# Mean nearest-neighbour distance and density in a set of crystals that contain carbon

We used UPET with PET-OMat-S to calculate the mean nearest-neighbour distance and density of 9 crystals that contain carbon. The table shows what came out. We did not need any calculation for the mean atomic mass, because it comes straight from the formula.

```
crystal,structure,mean atomic mass (u),mean nearest-neighbour distance (Å),density (g/cm³)
Sc6In2CN,Fm-3m,53,2.4396,4.747
SrCO3,Pnma,30,1.5574,3.628
Zr2HfCN2,I4mm,67,2.2870,9.027
Ti3CN2,Cmcm,31,2.1240,5.186
AlFe6SnC2,P4/mmm,50,2.0421,7.771
MgC2,rutile,16,1.5570,2.068
GePb4C3,Amm2,117,2.3865,8.608
Si6SnC,Pm,37,2.1734,3.304
TiTa2C3,Cmcm,74,2.1967,11.296
```

Looking at the mean nearest-neighbour distance, the two ends are Sc6In2CN (2.4396 Å) and MgC2 (1.5570 Å). In general, the mean nearest-neighbour distance and the mean atomic mass go up together, although not in every case. This does not hold for Sc6In2CN and TiTa2C3, though: the mean nearest-neighbour distance of Sc6In2CN is larger (2.4396 Å compared with 2.1967 Å), yet its mean atomic mass is lower than that of TiTa2C3 (53 u compared with 74 u).